Below you will find 9 crystals with the rock-salt structure. Their longitudinal speed of sound, band gap, density and volume per atom were calculated with RPBE, and VASP 6.6.1 was the program used.

```
crystal,longitudinal speed of sound (km/s),band gap (eV),density (g/cm³),volume per atom (Å³)
HfN,5.821,0.000,13.48,11.9
PbTe,2.920,0.963,7.59,36.6
ZrN,7.764,0.000,7.09,12.3
SnTe,3.438,0.175,6.02,33.9
GeTe,4.011,0.452,5.94,28.0
CrN,7.802,0.000,5.93,9.2
TiN,9.738,0.000,5.26,9.8
YS,5.532,0.000,4.65,21.6
AlN,11.415,4.379,3.97,8.6
```

As a general pattern, the volume per atom tends to be smaller where the longitudinal speed of sound is higher. Some crystals may not follow it. Exceptions do occur, such as ZrN compared with HfN. With 7.764 km/s against 5.821 km/s, ZrN has the higher longitudinal speed of sound, but its volume per atom (12.3 Å³) is larger than that of HfN (11.9 Å³).

Of the crystals listed, 3 contain tellurium. Their mean longitudinal speed of sound is 3.456 km/s, while the others have a mean of 8.012 km/s. Here is a series in which only one element moves down its group: GeTe 4.011 km/s, SnTe 3.438 km/s, PbTe 2.920 km/s. The longitudinal speed of sound drops with each step. Looking down the column, AlN has the highest longitudinal speed of sound in the table (11.415 km/s), while PbTe has the lowest (2.920 km/s).